Calculated band gaps for a set of crystals of space group R-3m that contain lanthanum

VASP 6.6.1 calculations with r2SCAN give the band gaps of the 11 crystals of space group R-3m that contain lanthanum listed here. The mean atomic mass is not a calculated result but follows from the formula.

| crystal | band gap (eV) | mean atomic mass (u) |
|---|---|---|
| Sr4La | 0.000 | 98 |
| La2AsN | 0.000 | 92 |
| LaIr3 | 0.000 | 179 |
| LaSiO | 0.649 | 61 |
| LaCuTe2 | 1.006 | 114 |
| LaCdPO | 1.613 | 75 |
| LaCuSe2 | 2.231 | 90 |
| CsLaS2 | 2.836 | 84 |
| La3YZr4O14 | 4.230 | 50 |
| NaLaO2 | 4.678 | 48 |
| LaOF | 4.689 | 58 |

Averaged over the 5 crystals that contain oxygen, the band gap is 3.172 eV. The remaining crystals average 1.012 eV. Band gap and mean atomic mass tend to move in opposite directions across the table. The trend does not hold for LaCuSe2 and LaSiO: with a larger band gap (2.231 eV against 0.649 eV), LaCuSe2 has a higher mean atomic mass (90 u against 61 u). A further exception is LaCuTe2: its band gap is larger than that of La2AsN (1.006 eV vs. 0.000 eV), yet its mean atomic mass is higher (114 u vs. 92 u).